# Bulk modulus and longitudinal speed of sound for crystals of four elements

This table holds bulk modulus and longitudinal speed of sound of 9 crystals of four elements. None of it is measured. I calculated everything with EAM in LAMMPS 22 Jul 2025. The mean atomic mass is not a calculated result. It follows from the formula.

```
crystal       structure  bulk modulus (GPa)  longitudinal speed of sound (km/s)  mean atomic mass (u)
FeCoNiCu         Pmn2_1                 139                                 5.0                 59.25
Fe8Co4Ni3Pd        Pmm2                 142                                 4.8                 60.31
Fe3CoNiPd            Cm                 146                                 4.8                 65.26
Co4NiCu2Pt         P2/m                 170                                 4.7                 77.07
Fe2Ni4PdPt         Pmm2                 168                                 4.6                 81.00
CoNiPd2Pt2         P4mm                 223                                 4.6                120.10
FeNiPdPt           P2/m                 195                                 4.4                104.01
Fe2Co5NiPt8       I-42m                 221                                 4.3                126.61
Fe2Co3Ni2Pt7       P4mm                 222                                 4.3                126.53
```

A higher longitudinal speed of sound tends to go with a lower mean atomic mass, though not in every case. CoNiPd2Pt2 and FeNiPdPt go against this. CoNiPd2Pt2 has the higher longitudinal speed of sound (4.6 km/s against 4.4 km/s), yet its mean atomic mass is higher: 120.10 u against 104.01 u. Crystals that contain platinum (6 of them) show a mean longitudinal speed of sound of 4.5 km/s. The others show 4.9 km/s.